The following entries cover 8 crystals of space group R-3m. Their formation energy, band gap, c-axis phonon-limited electron mobility at 300 K and volume per atom are calculated values, obtained with r2SCAN in VASP. For the mobility, the bands were fitted to HSE06 in VASP, and the electron–phonon couplings come from a GGA in Quantum ESPRESSO.

| crystal | formation energy (eV/atom) | band gap (eV) | c-axis phonon-limited electron mobility at 300 K (cm²/(V s)) | volume per atom (Å³) |
|---|---|---|---|---|
| ScAuO2 | -2.46 | 2.21 | 59.98 | 13.902 |
| NaScS2 | -2.03 | 2.06 | 25.95 | 20.058 |
| SrMgTe2 | -1.47 | 2.21 | 99.75 | 31.706 |
| MgHgO2 | -1.70 | 2.27 | 62.76 | 13.357 |
| GaAl3N4 | -1.18 | 3.83 | 459.62 | 8.514 |
| BP | -0.39 | 1.01 | 695.45 | 11.678 |
| CaHfN2 | -1.89 | 0.91 | 318.71 | 12.967 |
| Sr2TeSe | -2.19 | 2.18 | 56.48 | 34.224 |

Crystals with a higher c-axis phonon-limited electron mobility at 300 K tend to have a higher formation energy as well, although the relation is not strict. Compared with NaScS2, ScAuO2 has the higher c-axis phonon-limited electron mobility at 300 K (59.98 cm²/(V s) against 25.95 cm²/(V s)) and yet the lower formation energy (-2.46 eV/atom against -2.03 eV/atom). The c-axis phonon-limited electron mobility at 300 K ranges from 25.95 cm²/(V s) for NaScS2 to 695.45 cm²/(V s) for BP.